Table of volume per atom and effective hole mass for crystals that contain sulfur

This table covers 8 crystals that contain sulfur. Listed are volume per atom and effective hole mass, calculated at the PBEsol level with GPAW 26.7.0.

| crystal | structure | volume per atom (Å³) | hole mass (mₑ) |
|---|---|---|---|
| PbSO3 | P2_1/m | 14.463 | 2.7 |
| GaAg2BS4 | I-4 | 18.387 | 0.7 |
| LiNbS3 | R-3 | 18.988 | 0.8 |
| Ge2SnS4O2 | P1 | 21.355 | 1.0 |
| ZrSn3S8 | R-3m | 23.043 | 0.9 |
| Rb4B4Se9S3 | P1 | 25.457 | 1.1 |
| CsK3Se2S4 | Cm | 28.177 | 1.7 |
| Mg2Cd2Te2SeS | Pmm2 | 29.138 | 0.3 |

At the top of the effective hole mass range is PbSO3 with 2.7 mₑ. At the bottom is Mg2Cd2Te2SeS with 0.3 mₑ. Volume per atom does not follow effective hole mass in any clear way across this table.